Table of isotopically pure lattice thermal conductivity at 300 K, elastic constant C13 and elastic constant C12 for crystals that contain selenium

For 19 crystals that contain selenium I calculated the isotopically pure lattice thermal conductivity at 300 K, elastic constant C13 and elastic constant C12 with PBEsol, using the unnamed code, and collected the results below.

```
crystal,structure,"lattice thermal conductivity at 300 K, single isotopes (W/(m K))",C13 (GPa),C12 (GPa)
Hg5Te4Se,R3m,1.4,29.37,33.97
ZnCu2GeSe4,I-4,7.5,57.56,57.54
Zn5TeSeS3,R3m,9.4,39.80,49.22
Al4CdAs4Se,R3m,12.4,38.67,43.96
TlCd2AgSe4,I-42m,2.8,45.25,45.98
GaCuHg2Se4,I-4,1.6,51.81,52.59
MgPb2SeS2,P-3m1,1.1,47.77,41.49
Sr3SeS2,P-3m1,6.9,34.11,25.84
Hg5Se4S,R3m,0.9,37.96,42.75
Cu2AgPSe4,I-42m,0.8,60.61,64.82
InCuSe2,P-4m2,8.5,54.16,35.71
Cd4Te2SeS,P3m1,3.3,33.84,38.88
ZnCd3Te2Se2,P3m1,4.8,32.50,38.73
CuGeAsSe,R3m,14.5,43.34,61.48
MgCd3Te2Se2,P3m1,4.0,31.47,36.74
CdSe,wurtzite,8.1,37.53,44.41
MgCd4Te3Se2,R3m,3.7,30.51,33.63
SnPb3Te2Se2,R3m,1.1,38.24,23.59
MgZn5Se2S4,P3m1,12.5,41.97,53.62
```

Within this table, knowing the elastic constant C12 doesn't help much in guessing the isotopically pure lattice thermal conductivity at 300 K. 3 of the crystals contain mercury. Their isotopically pure lattice thermal conductivity at 300 K averages 1.3 W/(m K), while the others come to 6.3 W/(m K). The isotopically pure lattice thermal conductivity at 300 K runs from 0.8 W/(m K) for Cu2AgPSe4 up to 14.5 W/(m K) for CuGeAsSe.